For 9 crystals that contain caesium we calculated the elastic constant C12 and elastic constant C11 with PET-OMAD-S, using UPET 0.3.1, and the results are collected in the table below. The mean atomic mass listed in the table is taken from the formula rather than from the calculations.

```
crystal,structure,mean atomic mass (u),C12 (GPa),C11 (GPa)
CsSnP,P6_3mc,94.20,22.56,51
Cs2InAuCl6,P4/mmm,79.03,20.14,68
Cs2AgAsBr6,Fm-3m,92.80,18.34,44
Cs2InAuBr6,P4/mmm,105.70,16.78,61
Cs2HgO2,I4/mmm,99.68,15.34,30
Cs2GaTlCl6,P4/mmm,75.26,15.25,47
Cs2InAuI6,P4/mmm,133.90,12.71,47
CsN3,P4/mmm,43.73,10.23,26
CsCl,CsCl type,84.18,8.64,37
```

Cs2InAuCl6 stands out with the highest elastic constant C11, 68 GPa, whereas the lowest value, 26 GPa, is found for CsN3. As a rule, though not in every case, the crystals with a higher elastic constant C12 are also those with a higher elastic constant C11. Cs2HgO2 and Cs2InAuI6 go against this tendency: with an elastic constant C12 of 15.34 GPa, Cs2HgO2 exceeds Cs2InAuI6 (12.71 GPa) in this respect, yet its elastic constant C11, 30 GPa, is lower than that of Cs2InAuI6, 47 GPa.